Calculated volume per atom and shortest interatomic distance for crystals of space group Pnma

This table covers 10 crystals of space group Pnma. Its columns give the volume per atom and shortest interatomic distance. The numbers come from PBEsol calculations run in the unnamed plane-wave code.

```
crystal  volume per atom (Å³)  shortest distance (Å)
HfO2                     9.79                   2.12
YF3                     11.82                   2.28
CaF2                    12.19                   2.29
Ru2Si                   12.86                   2.43
WP                      14.27                   2.46
PtGe                    16.17                   2.48
NiBi3                   25.45                   2.61
Ca2Si                   26.57                   2.96
SbSI                    28.99                   2.50
Cs2Se                   42.48                   3.47
```

The volume per atom is largest for Cs2Se. Its value is 42.48 Å³. The volume per atom is smallest for HfO2. Its value is 9.79 Å³. The shortest interatomic distance and the volume per atom tend to move together. Where the shortest interatomic distance is larger, the volume per atom is usually larger too. A few crystals may not follow this.

Here is one exception. The shortest interatomic distance of NiBi3 is 2.61 Å, and that of SbSI is 2.50 Å. So NiBi3 has the larger shortest interatomic distance. But the volume per atom of NiBi3 is smaller: 25.45 Å³, compared with 28.99 Å³ for SbSI. Look at WP and SbSI. They nearly share the same shortest interatomic distance: 2.46 Å against 2.50 Å. But the volume per atom of WP is 14.27 Å³, while that of SbSI is 28.99 Å³.